# Summary of calculated outward shift of the neighbours, defect formation energy and maximum shift of a host atom in point defects in crystals that contain ruthenium

Below are 10 point defects in crystals that contain ruthenium with their outward shift of the neighbours, defect formation energy and maximum shift of a host atom, each calculated with PET-OMat-S using UPET 0.3.1.

```
crystal      crystal structure                                                defect  mean outward shift of neighbours (Å)  defect formation energy (eV)  max. shift of a host atom (Å)
YRu2Si2                 I4/mmm                          Ru vacancy, cell of 24 atoms                                 -0.13                          2.42                            0.1
TiNbRu2O8                 Cmm2            Ru vacancy (site 2 of 2), cell of 23 atoms                                  0.11                          2.39                            0.3
TaNb2Ru9                P4/mmm            Ru vacancy (site 3 of 4), cell of 23 atoms                                 -0.03                          2.16                            0.1
RuReB4                   P-6m2             B vacancy (site 1 of 2), cell of 23 atoms                                 -0.03                          1.94                            0.1
Pt3Ru5                    Pmm2            Ru vacancy (site 4 of 5), cell of 31 atoms                                 -0.02                          1.79                            0.1
Ta6NbCu2Ru5                 Pm     Cu-on-Ru antisite (site 5 of 5), cell of 28 atoms                                  0.00                          1.17                            0.0
AlRu3                    Fm-3m  Ru vacancy (next to 4 Al and 4 Ru), cell of 31 atoms                                 -0.17                          0.69                            0.2
YRuBi             half-Heusler                   Bi-on-Ru antisite, cell of 24 atoms                                  0.27                         -0.33                            0.4
ZnPdRuPb                  P4mm                   Zn-on-Pb antisite, cell of 32 atoms                                 -0.07                         -0.88                            0.1
AlCuRu            half-Heusler                          Ru vacancy, cell of 23 atoms                                 -0.80                         -1.00                            0.8
```

In this table, the Bi-on-Ru antisite in YRuBi has the largest outward shift of the neighbours, at 0.27 Å, and the Ru vacancy in AlCuRu the smallest, at -0.80 Å. We see no clear trend linking the outward shift of the neighbours to the defect formation energy in this set.

For the defect energies, the defects are neutral and atoms are exchanged with the pure elements.